## Point defects in crystals that contain sulfur: distance to the site's neighbours and substitution energy

The following table reports calculated distance to the site's neighbours and substitution energy for 18 point defects in crystals that contain sulfur. The calculations were made with PBE+D3(BJ), and VASP 6.6.1 was used throughout.

\begin{tabular}{lrrrr}
\hline
crystal & crystal structure & defect & mean distance to neighbours (Å) & substitution energy (eV) \\
\hline
ZrHfSeS3 & P3m1 & Sb-doped, cell of 36 atoms & 2.93 & 2.60 \\
HfSnSe3S & P3m1 & As-doped, cell of 24 atoms & 2.70 & 1.97 \\
NbMo3S8 & Pmm2 & P-doped, cell of 24 atoms & 2.43 & 1.93 \\
NbWS4 & P-6m2 & N-doped, cell of 24 atoms & 2.02 & 1.90 \\
W4SeS7 & Cm & Cl-doped, cell of 24 atoms & 2.52 & 1.67 \\
Hf2TiSe3S3 & P3m1 & As-doped, cell of 36 atoms & 2.60 & 1.51 \\
NbWSe3S & P3m1 & Bi-doped, cell of 24 atoms & 3.04 & 1.46 \\
HfSeS & P2\_1/m & Te-doped, cell of 24 atoms & 2.86 & 1.43 \\
W2Mo2SeS7 & P3m1 & Br-doped, cell of 48 atoms & 2.62 & 1.06 \\
PtSnS4 & P-3m1 & Sb-doped, +2\% biaxial strain in the (0001) plane, cell of 24 atoms & 2.64 & 1.01 \\
TaNbSe3S & P3m1 & Te-doped, cell of 36 atoms & 2.79 & 0.77 \\
Pt3Se5S & P3m1 & P-doped, cell of 36 atoms & 2.44 & 0.22 \\
NbSn3Se2S6 & P-3m1 & I-doped, cell of 36 atoms & 3.04 & 0.01 \\
Sn2SeS3 & P3m1 & Br-doped, cell of 24 atoms & 2.87 & -0.04 \\
WMoSe2S2 & P-6m2 & V-doped, cell of 24 atoms & 2.47 & -0.20 \\
SnSeS & Cm & Br-doped, cell of 24 atoms & 2.89 & -0.42 \\
WMoSe3S & P3m1 & Ta-doped, cell of 36 atoms & 2.51 & -0.77 \\
ReW2MoS8 & Pmm2 & Ta-doped, cell of 24 atoms & 2.44 & -2.18 \\
\hline
\end{tabular}

The 14 crystals that contain selenium have a mean distance to the site's neighbours of 2.73 Å, while the remaining crystals have a mean of 2.38 Å. The substitution energy and the distance to the site's neighbours do not appear to be related in any systematic way here. Each defect is taken to be neutral. In computing its energy, atoms are exchanged with the pure elements.